# Calculated lattice parameter b and volume per atom of crystals of space group P2_1/m

For 8 crystals of space group P2_1/m we compute the lattice parameter b and volume per atom with optB86b-vdW in VASP. The table gives the values.

| crystal | b (Å) | volume per atom (Å³) |
|---|---|---|
| Ni2SiGe | 3.3962 | 12.87 |
| ZrHfSi2 | 3.7844 | 17.28 |
| Pt2SiGe | 3.6689 | 16.03 |
| Pd2SiGe | 3.5105 | 15.65 |
| TaVS5 | 4.3866 | 26.04 |
| TaVO5 | 3.7294 | 13.00 |
| Co2SiGe | 3.0514 | 12.35 |
| CdBiClO2 | 4.1998 | 19.05 |

The volume per atom is largest for TaVS5, at 26.04 Å³, and smallest for Co2SiGe, at 12.35 Å³. In most cases a larger lattice parameter b comes with a larger volume per atom. TaVO5 departs from this tendency. Its lattice parameter b is larger than that of Pt2SiGe (3.7294 Å against 3.6689 Å), but its volume per atom is smaller (13.00 Å³ against 16.03 Å³).